**Calculated values of band gap, electron affinity, surface energy and ionisation energy for films that contain oxygen**

Calculations with PBEsol in VASP yield the band gap, electron affinity, surface energy and ionisation energy for 17 films that contain oxygen. These values make up the table.

```
crystal         crystal structure    film  band gap (eV)  electron affinity (eV)  surface energy (J/m²)  ionisation energy (eV)
SiO2(0001)                 P3_121  16.4 Å          3.786                    4.60                   2.41                    8.39
Y2O3(0001)                   R-3c   5.0 Å          2.150                    1.25                   1.42                    3.40
HfO2(101)                P4_2/nmc  14.6 Å          4.142                    2.68                   1.28                    6.82
SrCaO2(11-20)               P-6m2   5.1 Å          0.900                    1.56                   1.22                    2.46
BaSrHf2O6(100)              I-42m   5.8 Å          3.574                    1.40                   1.13                    4.97
CaMnO3(100)                  Pnma  10.6 Å          0.350                    5.13                   1.13                    5.48
TiGeO4(001)                P2_1/c   4.9 Å          2.446                    4.70                   1.05                    7.14
AlCuO2(100)                Pna2_1   7.8 Å          1.300                    3.98                   1.00                    5.28
In2CuAuO4(010)               C2/m   6.6 Å          0.249                    4.52                   0.92                    4.77
SnO2(001)                   Fd-3m   4.5 Å          1.371                    5.08                   0.92                    6.45
HfTiO4(100)                  Pmma   7.8 Å          2.391                    4.40                   0.84                    6.80
NbVO5(010)                     Cm   5.5 Å          1.729                    4.82                   0.54                    6.55
TiO2(100)                    C2/m   5.8 Å          3.321                    4.65                   0.48                    7.97
CaMoO4(101)                I4_1/a   4.7 Å          4.381                    2.92                   0.46                    7.30
BaWO4(110)               I4_1/amd   8.5 Å          4.277                    2.90                   0.40                    7.17
CsSbO2(001)                  C2/c   4.7 Å          2.466                    1.94                   0.26                    4.40
Cs2O(001)                    Pnnm   4.2 Å          0.222                    1.26                   0.13                    1.48
```

Where the band gap is larger, the ionisation energy is usually higher too. Compare Y2O3(0001) with CaMnO3(100). The band gap is 2.150 eV for Y2O3(0001) and 0.350 eV for CaMnO3(100). The ionisation energy, however, is 3.40 eV for Y2O3(0001) and 5.48 eV for CaMnO3(100), so it is lower for Y2O3(0001). The comparison of CsSbO2(001) and SnO2(001) likewise runs against the tendency. CsSbO2(001) has a band gap of 2.466 eV, which is larger than the 1.371 eV of SnO2(001). Its ionisation energy of 4.40 eV is nevertheless lower than the 6.45 eV of SnO2(001).